The table below lists the density, volume per atom and formation energy of 8 crystals of space group P3m1, calculated with PBEsol in VASP. The mean atomic mass is obtained from the composition and does not depend on the calculations.

```
crystal     density (g/cm³)  volume per atom (Å³)  formation energy (eV/atom)  mean atomic mass (u)
In2CuAu               10.48                19.407                       0.084                   123
Ge2PbTe2Se             7.07                26.889                      -0.222                   114
Ga3In4BSb8             5.73                29.967                       0.061                   103
MgFeTe2                4.70                29.592                      -0.141                    84
Zr2HfCN2               9.27                11.969                      -1.673                    67
ScCdCuO3               6.44                11.557                      -1.760                    45
Al3Ga5N8               5.10                11.027                      -0.955                    34
Al2B6AsP7              3.15                13.507                      -0.198                    26
```

Of the crystals in the table, Ga3In4BSb8 has the largest volume per atom at 29.967 Å³, and Al3Ga5N8 the smallest at 11.027 Å³. As a rule, the crystals whose volume per atom is larger are also those whose formation energy is higher. The tendency is not without exceptions. Not every pair follows the trend, however. MgFeTe2 has a larger volume per atom than In2CuAu, with 29.592 Å³ compared with 19.407 Å³, but its formation energy of -0.141 eV/atom is lower than the 0.084 eV/atom of In2CuAu.

It should be borne in mind that these calculations do not show whether every crystal listed can be made. Some are known only as hypothetical structures.